Below are the substitution energy and maximum gap near the Fermi level of 15 point defects in crystals that contain aluminium. These were computed, not measured. We used PBEsol as run in VASP.

| crystal | crystal structure | defect | substitution energy (eV) | max. gap near the Fermi level (eV) |
|---|---|---|---|---|
| AlGa3O6 | Cm | In-doped, cell of 30 atoms | 1.65 | 2.36 |
| Mg3Al2O6 | R3m | Ag-doped, cell of 44 atoms | 6.50 | 2.20 |
| AlInP2 | I-42d | Zn-doped, cell of 32 atoms | 0.82 | 1.59 |
| GaAlP2 | P3m1 | Se-doped, cell of 36 atoms | 0.53 | 1.42 |
| AlGaInP3 | Imm2 | Sb-doped, cell of 30 atoms | 1.02 | 1.30 |
| Al3AsP2 | Imm2 | Sn-doped, cell of 30 atoms | 1.76 | 1.29 |
| Sc2AlInN4 | Pmm2 | Ga-doped, cell of 32 atoms | 1.93 | 1.28 |
| AlCuO2 | R-3m | Zn-doped, cell of 28 atoms | 0.63 | 1.07 |
| InAlN2 | Cm | C-doped, +1% biaxial strain in the (10-10) plane, cell of 32 atoms | 3.92 | 1.01 |
| AlGa5As3P3 | Cm | Si-doped, cell of 36 atoms | 1.42 | 0.88 |
| Al4As3P | Amm2 | Sn-doped, cell of 32 atoms | 2.40 | 0.59 |
| Al7Sb3As2P2 | R3m | Si-doped, cell of 42 atoms | 1.79 | 0.59 |
| Al4Sb3P | Pmm2 | Si-doped, +2% biaxial strain in the (001) plane, cell of 32 atoms | 1.61 | 0.58 |
| Al3Sb2As | P3m1 | Se-doped, cell of 36 atoms | -0.34 | 0.44 |
| AlGa2InP4 | P-4m2 | O-doped, cell of 32 atoms | -1.36 | 0.30 |

No clear pattern connected substitution energy with maximum gap near the Fermi level among these crystals. The substitution energy ranged from -1.36 eV for O-doped AlGa2InP4 to 6.50 eV for Ag-doped Mg3Al2O6.

We treated neutral defects only. The energies refer to exchange of atoms with the pure elements.